## Films with (11-20) faces: band gap, net spin moment per atom and surface energy

Below are 6 films with (11-20) faces. For each one the table gives the band gap, net spin moment per atom and surface energy, as calculated with PBE in VASP.

```
crystal         crystal structure    film  band gap (eV)  net moment per atom (μB)  surface energy (J/m²)
MnCdTe2(11-20)                R3m   4.6 Å          0.669                       1.2                   0.22
CaEu(11-20)               WC type   9.7 Å          0.000                       3.7                   0.52
EuGe2(11-20)               P6/mmm  11.0 Å          0.000                       2.3                   0.53
BaMnO3(11-20)            P6_3/mmc  11.5 Å          0.000                       0.6                   0.74
FeCoNi(11-20)                P3m1   6.3 Å          0.000                       1.7                   2.24
CoRh(11-20)               WC type   6.6 Å          0.000                       1.4                   2.29
```

In most cases, the crystals with a higher surface energy show a smaller band gap. Of all entries, CoRh(11-20) has the highest surface energy at 2.29 J/m², and MnCdTe2(11-20) has the lowest surface energy at 0.22 J/m².